The table below lists 12 crystals of space group Immm. For each crystal it gives the shear modulus and density. All values were calculated with PET-MAD-S 1.6 in UPET 0.3.1.

| crystal | shear modulus (GPa) | density (g/cm³) |
|---|---|---|
| NbVB4 | 205 | 6.044 |
| Rb2CdI3Cl | 6 | 4.050 |
| TaNb2C3 | 125 | 9.884 |
| CuAgAu2Sn2 | 22 | 11.517 |
| ZrHfB4 | 202 | 8.635 |
| Ti3V2N5 | 131 | 5.712 |
| SiGe2SnO8 | 129 | 6.024 |
| AlGa2N3 | 169 | 6.436 |
| Zr2NbCN2 | 143 | 7.289 |
| HfSiGe2O8 | 131 | 6.785 |
| Ta3V2C5 | 161 | 11.339 |
| MgTiB4 | 152 | 3.567 |

Which crystal has the highest density? The answer is CuAgAu2Sn2, with 11.517 g/cm³. The lowest density is found for MgTiB4, with 3.567 g/cm³. We looked for a connection between the shear modulus and the density. In this table, none is clearly visible. Let us compare averages. The 3 crystals that contain carbon have a mean density of 9.504 g/cm³. The rest have a mean density of 6.530 g/cm³.